VASP was used with PBEsol to calculate degree of spin polarisation near the Fermi level, net spin moment per atom and density. The calculations cover 10 crystals that contain gallium. The table below gives the results.

```
crystal     structure  degree of spin polarisation (%)  net moment per atom (μB)  density (g/cm³)
MnGa2PbO6       P-6m2                             0.03                     0.388              6.8
MnGa2SnO6       P-6m2                             6.94                     0.367              5.9
TaMnGa2          Cmmm                             8.58                     0.661             10.7
Mn2GaNi4Pb       R-3m                            16.12                     1.014             10.0
MnGaPd2       Heusler                            20.70                     1.028              9.9
GaCo3N          Pm-3m                            21.24                     0.481              8.6
GaFe2Co3       P4/mmm                            32.64                     1.591              8.9
GaIn2FeSe6      P-6m2                            53.80                     0.291              5.9
Ga2NiSe2S2         C2                            56.84                     0.269              4.7
ErYGaCd         F-43m                            63.47                     0.622              7.7
```

The largest net spin moment per atom in the table is that of GaFe2Co3, 1.591 μB. The smallest is that of Ga2NiSe2S2, 0.269 μB. Crystals with a higher density mostly have a larger net spin moment per atom as well. Compare TaMnGa2 with GaFe2Co3. The density is 10.7 g/cm³ for TaMnGa2 and 8.9 g/cm³ for GaFe2Co3, so it is higher for TaMnGa2. The net spin moment per atom is 0.661 μB for TaMnGa2 and 1.591 μB for GaFe2Co3, which is smaller for TaMnGa2.